Ionisation energy, electron affinity and surface energy, films with (11-20) faces

10 films with (11-20) faces. Columns: ionisation energy, electron affinity and surface energy. Values calculated with PBE, run in Quantum ESPRESSO.

| crystal | crystal structure | film | ionisation energy (eV) | electron affinity (eV) | surface energy (J/m²) |
|---|---|---|---|---|---|
| SrSb2O6(11-20) | P-31m | 8.0 Å | 7.060 | 5.170 | 1.1 |
| Zn4CdSeS4(11-20) | R3m | 5.9 Å | 6.025 | 3.828 | 0.3 |
| Al4AsP3(11-20) | R3m | 5.9 Å | 5.491 | 5.111 | 0.9 |
| ZnCdTeSe(11-20) | R3m | 6.6 Å | 5.451 | 3.929 | 0.3 |
| ZnCd3HgTe5(11-20) | R3m | 4.6 Å | 5.348 | 3.552 | 0.1 |
| LiCuHBr(11-20) | R3m | 3.8 Å | 5.269 | 2.348 | 0.0 |
| InSb(11-20) | wurtzite | 9.4 Å | 4.768 | 3.838 | 0.3 |
| ScAlN2(11-20) | P3m1 | 6.7 Å | 4.373 | 2.176 | 1.4 |
| TiS(11-20) | WC type | 6.5 Å | 3.819 | 3.800 | 1.6 |
| CsRbH2(11-20) | R-3m | 6.6 Å | 2.961 | 1.147 | 0.2 |

In most rows a higher ionisation energy goes with a larger electron affinity. Exception: Zn4CdSeS4(11-20) has the higher ionisation energy (6.025 eV vs 5.451 eV for ZnCdTeSe(11-20)), but its electron affinity is smaller (3.828 eV vs 3.929 eV). Another exception: the ionisation energy of ZnCd3HgTe5(11-20) is higher than that of InSb(11-20) (5.348 eV vs. 4.768 eV), yet the electron affinity of ZnCd3HgTe5(11-20) is smaller (3.552 eV vs. 3.838 eV). SrSb2O6(11-20) has the largest electron affinity in the table, 5.170 eV. CsRbH2(11-20) has the smallest, 1.147 eV.